# Calculated longitudinal speed of sound, volume per atom, shear modulus and elastic constant C44 of crystals that contain ruthenium

The following 15 crystals that contain ruthenium were calculated with HSE06, using the unnamed plane-wave code. For each crystal the table shows the longitudinal speed of sound, volume per atom, shear modulus and elastic constant C44.

| crystal | longitudinal speed of sound (km/s) | volume per atom (Å³) | shear modulus (GPa) | C44 (GPa) |
|---|---|---|---|---|
| Al3Ni2Ru (P4/mmm) | 7.0 | 12.29 | 110.1 | 110 |
| RuMoGe (P-6m2) | 6.2 | 14.26 | 102.3 | 76 |
| NbRuGe (P-6m2) | 6.1 | 15.13 | 99.4 | 72 |
| Al3Rh2Ru (P4/mmm) | 6.9 | 13.08 | 128.3 | 120 |
| Ba2AlRuO6 (Fm-3m) | 6.8 | 12.17 | 102.3 | 137 |
| VRu3 (Cu3Au type) | 7.0 | 13.19 | 166.8 | 207 |
| RuGe2 (I4/mcm) | 5.7 | 15.27 | 86.2 | 85 |
| VRuGe (P-6m2) | 6.0 | 13.72 | 72.5 | 43 |
| Ca2AlRuO6 (Fm-3m) | 8.6 | 10.79 | 111.7 | 111 |
| AlRu3W2 (P4/mmm) | 5.8 | 14.08 | 124.6 | 158 |
| Ta2AlRu3 (P4/mmm) | 5.6 | 14.77 | 109.6 | 116 |
| Al4Co2CuRu (I4/mmm) | 7.2 | 12.12 | 120.5 | 135 |
| NbRuMo2 (F-43m) | 6.4 | 15.40 | 115.1 | 102 |
| Al4Co2RhRu (I4/mmm) | 7.4 | 12.16 | 142.2 | 142 |
| Al4Co2AgRu (I4/mmm) | 6.8 | 12.74 | 108.7 | 113 |

Looking at the volume per atom column, the largest value is 15.40 Å³ for NbRuMo2 and the smallest is 10.79 Å³ for Ca2AlRuO6. The volume per atom and the longitudinal speed of sound tend to move in opposite directions here: a larger volume per atom usually comes with a lower longitudinal speed of sound. Compare NbRuMo2 with AlRu3W2. Although NbRuMo2 has the larger volume per atom (15.40 Å³ versus 14.08 Å³), its longitudinal speed of sound of 6.4 km/s is higher than the 5.8 km/s of AlRu3W2. Averaged over the 9 crystals that contain aluminium, the volume per atom is 12.69 Å³. For the remaining crystals the mean is 14.50 Å³.